For each of 11 films that contain oxygen, the ionisation energy, electron affinity and band gap were calculated with PBEsol+U, using SIESTA, and are entered in the table. These calculations use geometries relaxed earlier with PBEsol.

```
crystal	crystal structure	film	ionisation energy (eV)	electron affinity (eV)	band gap (eV)
TiSiO4(100)	Cmmm	6.2 Å	7.912	4.309	3.603
HfTiO4(100)	Pmn2_1	5.8 Å	7.510	3.103	4.406
TiO2(110)	P4_2/mnm	6.5 Å	7.391	4.726	2.665
TiGe2O6(001)	C2	5.8 Å	7.247	4.749	2.498
TiSnO4(100)	Pmn2_1	4.6 Å	5.856	4.197	1.659
MgTi2O5(001)	Cmcm	10.0 Å	5.811	3.065	2.746
Cu2O(111)	Pn-3m	4.9 Å	5.563	4.475	1.088
AlInCu2O4(11-20)	P-3m1	4.6 Å	4.843	4.230	0.613
ScInCu2O4(010)	C2/m	8.1 Å	4.546	3.564	0.982
Li2MnO2(0001)	P-3m1	15.7 Å	2.441	0.509	1.932
Cs2CuAuO2(010)	C2/m	11.6 Å	2.347	0.997	1.350
```

Most crystals with a higher ionisation energy have a larger band gap too, but the trend is not strict. Against the trend, Cu2O(111) has a band gap of 1.088 eV, smaller than the 1.932 eV of Li2MnO2(0001), even though its ionisation energy of 5.563 eV is higher than the 2.441 eV of Li2MnO2(0001). The ionisation energy hardly differs between HfTiO4(100) (7.510 eV) and TiO2(110) (7.391 eV), yet the band gap does: 4.406 eV against 2.665 eV. Of all entries, TiSiO4(100) shows the highest ionisation energy (7.912 eV) and Cs2CuAuO2(010) the lowest (2.347 eV). Averaged over the 6 crystals that contain titanium, the ionisation energy is 6.954 eV. The remaining crystals average 3.948 eV.